# Computed bulk modulus, maximum zone-centre phonon frequency without LO shift, density and volume per atom for crystals of four elements

Using SevenNet-l3i5 in SevenNet, we calculated the bulk modulus, maximum zone-centre phonon frequency without LO shift, density and volume per atom of 16 crystals of four elements, and the results are collected in the table below.

```
crystal	bulk modulus (GPa)	max. phonon at Γ, no LO shift (cm⁻¹)	density (g/cm³)	volume per atom (Å³)
ZrSi2PbO8 (Pmmm)	175.5	830.0	5.961	11.20
Zr2TiSiO8 (Cmmm)	222.2	768.7	4.740	11.28
HfTi2WO8 (Pmmm)	202.8	737.1	6.940	11.69
CoWMoB2 (Cmmm)	337.6	709.2	11.429	10.47
Cu6PdRuN2 (P4/mmm)	191.6	631.2	8.833	11.60
CrMoSiC (R3m)	195.3	588.0	6.495	12.02
ZrHf2TiN4 (I-4m2)	261.2	537.1	10.038	11.42
ScTi2BiO6 (R3)	143.2	497.8	6.210	11.92
Zn2CdSnO4 (C2/m)	90.7	443.5	6.760	13.08
Li4Fe3MoP4 (Amm2)	73.2	419.4	4.050	14.18
Al8Co6CuPt (Pmmm)	178.3	394.3	7.029	12.23
AlNiCuIr (R3m)	195.4	344.2	11.237	12.61
MnFe2Ni7Pd2 (Pmm2)	168.2	274.2	9.118	11.99
MnCoMo2Ge2 (P3m1)	176.5	237.0	9.063	13.77
Ni2Cu3AgSn2 (Pm)	118.3	209.9	9.237	14.68
Zn4Cu2AuPt (Pmmm)	135.0	197.4	11.290	14.35
```

Where the bulk modulus is higher, the volume per atom is usually smaller. The comparison of AlNiCuIr with ZrSi2PbO8 goes against the trend. With 195.4 GPa to 175.5 GPa, AlNiCuIr has the higher bulk modulus, but with 12.61 Å³ to 11.20 Å³, its volume per atom is the larger of the two. The same thing happens with Al8Co6CuPt and ScTi2BiO6, whose bulk moduli are 178.3 GPa and 143.2 GPa respectively. Despite the higher bulk modulus, Al8Co6CuPt ends up with a volume per atom of 12.23 Å³, which is larger than the 11.92 Å³ of ScTi2BiO6. A similar bulk modulus need not mean a similar volume per atom. ZrSi2PbO8 and MnCoMo2Ge2 are all but level on bulk modulus, at 175.5 GPa and 176.5 GPa, but their volume per atom comes to 11.20 Å³ and 13.77 Å³ respectively. If the table is split in two, the 3 crystals that contain cobalt average 230.8 GPa in bulk modulus, while the remaining ones average 167.1 GPa.